Crystals that contain silver: minimum optical phonon frequency and formation energy

The table lists minimum optical phonon frequency and formation energy for 10 crystals that contain silver. All values were calculated with PBEsol in the unnamed code.

```
crystal,structure,min. optical phonon at Γ (cm⁻¹),formation energy (eV/atom)
Cs2AgPdF6,Fm-3m,-163.9,-1.898
YAg2P2,I4/mmm,54.7,-0.509
SrNiAgAs2,I-4m2,35.3,-0.488
CsAgMoS4,F-43m,-77.3,-0.473
Ag2HIO,Pnma,-34.2,-0.405
Li4InAg2Bi,R3m,45.8,-0.345
InAgSe2,P4/nmm,27.2,-0.282
AgAu2Sn3,P-3m1,28.6,-0.159
InAgAuSb,P3m1,71.0,-0.094
MnAg2N2,P-3m1,-101.5,0.279
```

The formation energy is highest for MnAg2N2 (0.279 eV/atom) and lowest for Cs2AgPdF6 (−1.898 eV/atom). Here the formation energy says little about the minimum optical phonon frequency. No clear trend is seen.

The table gives the phonon frequencies. Imaginary frequencies are written as negative numbers. Where one occurs, the structure is not stable as given.